**How crystals of space group Pnma differ in density and volume per atom**

None of the values below were measured. The density and volume per atom of these 13 crystals of space group Pnma were calculated with PBE in VASP.

| crystal | density (g/cm³) | volume per atom (Å³) |
|---|---|---|
| CaZrS3 | 3.37 | 22.4 |
| TiSO5 | 2.69 | 14.1 |
| Mg3PN | 2.67 | 14.7 |
| Ba2ZnS3 | 4.39 | 27.5 |
| YNi | 6.05 | 20.3 |
| SrSnSe3 | 5.19 | 28.4 |
| NiSi | 5.90 | 12.2 |
| HfPdSi | 10.66 | 16.3 |
| HfTaSi | 12.11 | 17.7 |
| CaZrTe3 | 5.43 | 31.4 |
| ZrNbP | 6.79 | 17.5 |
| LaVO3 | 6.46 | 12.2 |
| Bi2S3 | 6.42 | 26.6 |

In this table, volume per atom and density show no clear relation to each other. Every density in this comparison comes from one relation, the mean atomic mass divided by the volume per atom. Expressed in u and Å³, the ratio times 1.6605 gives g/cm³. Among the 3 crystals that contain silicon, the mean volume per atom is 15.4 Å³. For all the others it is 21.5 Å³.